## Calculated values of elastic constant C33, mean nearest-neighbour distance and lattice parameter c for crystals with the rutile structure

For 9 crystals with the rutile structure, the elastic constant C33, mean nearest-neighbour distance and lattice parameter c were calculated with PBE, using the unnamed code, and are given in the following table.

```
crystal,C33 (GPa),mean nearest-neighbour distance (Å),c (Å)
SnO2,376,2.0893,3.24
GeO2,502,1.8994,2.90
HfO2,450,2.1044,3.24
SiO2,691,1.7739,2.69
WO2,502,1.9804,2.70
NbO2,346,2.0306,2.92
VO2,443,1.9222,2.84
RuO2,527,1.9551,3.12
TiO2,473,1.9580,2.96
```

Crystals with a larger mean nearest-neighbour distance tend to have a lower elastic constant C33. An exception is WO2 compared with VO2. Although WO2 has the larger mean nearest-neighbour distance, 1.9804 Å against 1.9222 Å, its elastic constant C33 of 502 GPa is higher than the 443 GPa of VO2.